Below are 13 crystals of space group R-3m that contain oxygen. Their maximum lasting d-shell moment and maximum instantaneous d-shell moment were calculated with PBEsol+DMFT. The program was w2dynamics. These calculations start from structures relaxed with r2SCAN. The calculations assume a paramagnet at 600 K.

```
crystal     max. lasting moment of a d shell (μB)  max. instantaneous moment of a d shell (μB)
MnPtO2                                        3.9                                          4.0
CaNi4O8                                       1.8                                          1.8
BaNi4O8                                       1.7                                          1.8
MgPd4O8                                       1.7                                          1.8
CaPd4O8                                       1.6                                          1.7
NiPdO2                                        1.1                                          1.5
HfNb3O8                                       0.8                                          1.5
CoNiO2                                        0.5                                          1.1
CuPtO2                                        0.5                                          1.0
MoGeO2                                        0.1                                          1.6
NbGaO2                                        0.1                                          1.5
PdRhO2                                        0.1                                          1.0
Co4CuPt3O8                                    0.0                                          1.0
```

No crystal in the table has a maximum lasting d-shell moment above that of MnPtO2, which is 3.9 μB. No crystal has one below that of Co4CuPt3O8, which is 0.0 μB. Crystals with a larger maximum instantaneous d-shell moment mostly have a larger maximum lasting d-shell moment as well. The tendency does not hold for MoGeO2 and CoNiO2. The maximum instantaneous d-shell moment of MoGeO2 is 1.6 μB, that of CoNiO2 is 1.1 μB. The maximum lasting d-shell moment of MoGeO2 is 0.1 μB, that of CoNiO2 is 0.5 μB, so it is smaller for MoGeO2. NbGaO2 and CuPtO2 are another exception. NbGaO2 has the larger maximum instantaneous d-shell moment, with 1.5 μB against 1.0 μB. Yet its maximum lasting d-shell moment of 0.1 μB is smaller than that of CuPtO2, which is 0.5 μB.